The table lists 8 crystals that contain sulfur with their band gap and effective hole mass. We calculated these values with optB88-vdW, using CP2K.

```
crystal            band gap (eV)  hole mass (mₑ)
GeS (Pnma)                 1.341           0.504
BaS (rock salt)            2.143           0.577
LiAlS2 (R-3m)              2.567           0.696
W3MoS8 (Imm2)              0.957           0.713
ZrHfS4 (C2/m)              0.829           0.713
TaReMo2S8 (Imm2)           0.698           0.757
ZnPbS2 (P-6m2)             0.297           1.510
Cs2PdPt2S4 (C2/m)          1.092           2.334
```

At 2.334 mₑ, Cs2PdPt2S4 shows the largest effective hole mass of the set. GeS shows the smallest, with 0.504 mₑ. In most cases, the crystals with a larger effective hole mass have a smaller band gap. An exception appears for LiAlS2 and GeS. Their effective hole masses are 0.696 mₑ and 0.504 mₑ, so the effective hole mass of LiAlS2 is larger. Their band gaps are 2.567 eV and 1.341 eV, so the band gap of LiAlS2 is larger.